Calculated values of density and volume per atom across crystals that contain lanthanum

The table below lists the density and volume per atom of 18 crystals that contain lanthanum, calculated with PET-OMat-S in UPET. The mean atomic mass in the table is not a calculated result but follows directly from the chemical formula.

```
crystal             density (g/cm³)  mean atomic mass (u)  volume per atom (Å³)
La2MnNiO6 (Fm-3m)              6.89                    49                 11.75
LaAlO3 (P-6m2)                 4.25                    43                 16.73
NaSrLaWO6 (F-43m)              5.55                    53                 15.84
LaGe2 (CdI2 type)              6.44                    95                 24.43
LaSi2 (P4_332)                 4.87                    65                 22.17
LaBiSe2O (P4/nmm)              6.73                   104                 25.75
La2CdNiSb4 (P-4m2)             7.42                   117                 26.19
La2SeO2 (P-3m1)                6.17                    78                 20.91
LaFeGe3 (I4mm)                 7.16                    83                 19.14
LiLaVO4 (P4/nmm)               5.05                    37                 12.24
La2CrAlO6 (R-3)                6.44                    45                 11.68
LaYCo2Si2 (P4mm)               5.82                    67                 19.10
LaMg2 (I4_1/amd)               3.68                    63                 28.22
LaAlGe (P4/nmm)                5.67                    80                 23.30
LaYH6O6 (P-6)                  4.06                    24                  9.64
LaPd2Sb2 (P4/nmm)              8.49                   119                 23.27
La3VO6 (P-62m)                 4.58                    56                 20.42
LaOs4As12 (Im-3)               9.26                   106                 18.98
```

Crystals with a higher mean atomic mass generally have a larger volume per atom as well, although the trend is not without exceptions. Compare LaOs4As12 with LaMg2: the former has the higher mean atomic mass, at 106 u against 63 u, but its volume per atom of 18.98 Å³ is smaller than the 28.22 Å³ of LaMg2. Averaged over the 9 crystals that contain oxygen, the volume per atom is 16.11 Å³. The remaining crystals average 22.76 Å³.